Results for crystals of space group Pmm2 that contain platinum: volume per atom and bulk modulus

The table below lists the volume per atom and bulk modulus of 6 crystals of space group Pmm2 that contain platinum. All values were calculated with PET-OMat-S in UPET 0.3.1.

```
crystal      volume per atom (Å³)  bulk modulus (GPa)
Fe2Ni3Pd2Pt                  12.9               118.7
Fe2Ni3Pt3                    13.1               144.3
MnFeNiPt                     13.1               134.5
Al6Co2CuPt3                  13.5               165.6
Ni2Pt2WMo3                   14.4               249.1
AgPtMo2                      15.8               214.4
```

A higher bulk modulus is, for the most part, accompanied by a larger volume per atom. Ni2Pt2WMo3 and AgPtMo2 do not follow the tendency. The bulk modulus is 249.1 GPa for Ni2Pt2WMo3 and 214.4 GPa for AgPtMo2, so higher for Ni2Pt2WMo3, while the volume per atom of Ni2Pt2WMo3 (14.4 Å³) is smaller than that of AgPtMo2 (15.8 Å³).

The values of the bulk modulus span the interval between 118.7 GPa, found for Fe2Ni3Pd2Pt, and 249.1 GPa, found for Ni2Pt2WMo3. A comparison of averages gives a mean bulk modulus of 132.5 GPa for the 3 crystals that contain iron, against 209.7 GPa for all other entries.